The entries of the following table give the density and elastic constant C33 of 8 crystals of space group P4/mmm, as computed with r2SCAN in the unnamed code.

\begin{tabular}{lrr}
\hline
crystal & density (g/cm³) & C33 (GPa) \\
\hline
TiMoC2 & 6.85 & 696 \\
IrRu & 17.59 & 602 \\
BaSrGe2O6 & 6.73 & 300 \\
Mn4Co3Pt & 9.92 & 295 \\
Ti2Al5W & 5.55 & 222 \\
Sr2Ti2O5 & 4.97 & 172 \\
SrCaS2 & 3.13 & 127 \\
BaSrAsCl & 4.22 & 103 \\
\hline
\end{tabular}

On the whole, the elastic constant C33 follows the density, with crystals of higher density mostly showing a higher elastic constant C33. Comparing IrRu with TiMoC2 shows a departure from the tendency: IrRu has the higher density (17.59 g/cm³ versus 6.85 g/cm³) but the lower elastic constant C33 (602 GPa versus 696 GPa). Averaged over the 4 crystals that contain strontium, the density is 4.76 g/cm³, compared with 9.98 g/cm³ for the others. TiMoC2 and BaSrGe2O6 have almost the same density, 6.85 g/cm³ and 6.73 g/cm³, yet their values of the elastic constant C33 differ clearly, at 696 GPa and 300 GPa. The density ranges from 3.13 g/cm³ for SrCaS2 to 17.59 g/cm³ for IrRu.